### The ionisation energy, net spin moment per atom and electron affinity of films that contain sulfur from calculation

For 10 films that contain sulfur, the table gives the ionisation energy, net spin moment per atom and electron affinity as calculated with PBE in VASP 6.6.1.

| crystal | crystal structure | film | ionisation energy (eV) | net moment per atom (μB) | electron affinity (eV) |
|---|---|---|---|---|---|
| Mn2TeS(11-20) | R3m | 4.2 Å | 4.48 | 2.492 | 4.427 |
| GdAgS2(11-20) | R3m | 4.4 Å | 4.74 | 1.750 | 3.776 |
| MgMnS2(010) | Cm | 5.5 Å | 4.48 | 1.250 | 4.177 |
| LiDyS2(11-20) | R-3m | 3.9 Å | 5.00 | 1.250 | 4.852 |
| LiMnS2(11-20) | R-3m | 7.0 Å | 4.76 | 1.000 | 4.691 |
| NaCrSeS(11-20) | R3m | 7.4 Å | 4.10 | 0.750 | 4.004 |
| NaNdS2(11-20) | R-3m | 4.1 Å | 4.49 | 0.750 | 3.921 |
| CrS2(110) | I-42d | 5.4 Å | 5.75 | 0.667 | 5.719 |
| V4GaS8(001) | F-43m | 4.9 Å | 5.24 | 0.232 | 5.094 |
| KTiS2(11-20) | R-3m | 5.5 Å | 3.10 | 0.077 | 3.075 |

The data show no clear connection between the ionisation energy and the net spin moment per atom.